Band gaps of crystals of space group Cm

Calculated band gaps are tabulated for 7 crystals of space group Cm. Calculations were done with PBE+D3 in VASP 6.6.1. Structures were relaxed beforehand with r2SCAN, not with the method used here. Mean atomic masses are taken from the formulas, not from the calculations.

| crystal | mean atomic mass (u) | band gap (eV) |
|---|---|---|
| Si3GeC6 | 22.90 | 0.000 |
| Cd3Te2Se | 111.90 | 0.376 |
| Cd6Te3Se2S | 103.94 | 0.476 |
| Cd6TeSe2S3 | 88.02 | 0.497 |
| Cd3TeSeS | 95.98 | 0.523 |
| Cd3SeS2 | 80.05 | 0.867 |
| MgZnCd4Te6 | 108.74 | 0.922 |

The band gap and the mean atomic mass appear unrelated here.